# Calculated maximum atomic spin moment and maximum gap near the Fermi level of point defects in crystals that contain carbon

The table lists maximum atomic spin moment and maximum gap near the Fermi level for 8 point defects in crystals that contain carbon, all calculated with LDA in GPAW. The crystal structures were relaxed beforehand with another method, r2SCAN.

| crystal | crystal structure | defect | max. spin moment of an atom (μB) | max. gap near the Fermi level (eV) |
|---|---|---|---|---|
| SiC | P6_3mc | W-doped, cell of 32 atoms | 0.000 | 1.7 |
| Na2MgC2O6 | R-3 | Ga-doped, cell of 44 atoms | 0.091 | 4.4 |
| CaCO3 | R-3c | Ca vacancy, cell of 39 atoms | 0.096 | 4.9 |
| LiC | Immm | far pair of B dopants, cell of 32 atoms | 0.137 | 1.8 |
| CO2 | P4_12_12 | Li interstitial, cell of 25 atoms | 0.163 | 3.0 |
| C | Ia-3 | Al-doped, cell of 32 atoms | 0.166 | 1.6 |
| K2CO3 | C2/c | 25% B | 0.186 | 3.5 |
| SiCO4 | P2_1 | Ga-doped, cell of 24 atoms | 0.287 | 4.9 |

The maximum atomic spin moment does not follow the maximum gap near the Fermi level in any clear way across these crystals. On average, the maximum gap near the Fermi level is 4.1 eV for the 5 crystals that contain oxygen and 1.7 eV for the others.